**Crystals of two elements: calculated density, volume per atom and formation energy**

The table below lists the density, volume per atom and formation energy of 13 crystals of two elements, as calculated with MACE-MPA-0 in MACE 0.3.16. The mean atomic mass is not a calculated result. It follows directly from the chemical formula.

| crystal | density (g/cm³) | volume per atom (Å³) | formation energy (eV/atom) | mean atomic mass (u) |
|---|---|---|---|---|
| Gd2O3 (R-3c) | 7.734 | 15.566 | -3.5878 | 72.5 |
| Ta2O5 (C2/c) | 8.476 | 12.367 | -3.0213 | 63.1 |
| YGa2 (P6/mmm) | 5.974 | 21.156 | -0.6763 | 76.1 |
| Ti3Al (P6_3/mmc) | 4.266 | 16.599 | -0.2870 | 42.6 |
| YCo2 (cubic Laves) | 7.427 | 15.410 | -0.1750 | 68.9 |
| LiC6 (P6/mmm) | 2.204 | 8.504 | -0.1235 | 11.3 |
| Ta3W4 (C2/m) | 17.942 | 16.900 | -0.0825 | 182.6 |
| Fe3Co5 (Pmm2) | 8.331 | 11.516 | -0.0019 | 57.8 |
| GeSn9 (R3m) | 5.493 | 34.492 | 0.0195 | 114.1 |
| Ni7Pd (P2/m) | 9.286 | 11.563 | 0.0354 | 64.7 |
| TaW3 (Ama2) | 18.231 | 16.678 | 0.0588 | 183.1 |
| NiCu (Cmmm) | 8.852 | 11.465 | 0.0690 | 61.1 |
| BP (WC type) | 3.213 | 10.797 | 0.9897 | 20.9 |

At 34.492 Å³, the volume per atom of GeSn9 is the largest in this set. That of LiC6, at 8.504 Å³, is the smallest. As a rule, though not without exceptions, the crystals with the larger volume per atom are also those with the higher mean atomic mass. The tendency is not followed by Ti3Al and Ni7Pd. Here Ti3Al has the larger volume per atom, 16.599 Å³ compared with 11.563 Å³, while its mean atomic mass of 42.6 u is lower than the value of 64.7 u for Ni7Pd. Another case of this kind is found in YGa2 and TaW3. The volume per atom of YGa2, 21.156 Å³, is larger than that of TaW3, 16.678 Å³. Nevertheless, the mean atomic mass of YGa2 (76.1 u) is lower than that of TaW3 (183.1 u). Despite closely similar values of volume per atom (16.599 Å³ for Ti3Al, 16.900 Å³ for Ta3W4), the mean atomic mass is 42.6 u for Ti3Al and 182.6 u for Ta3W4.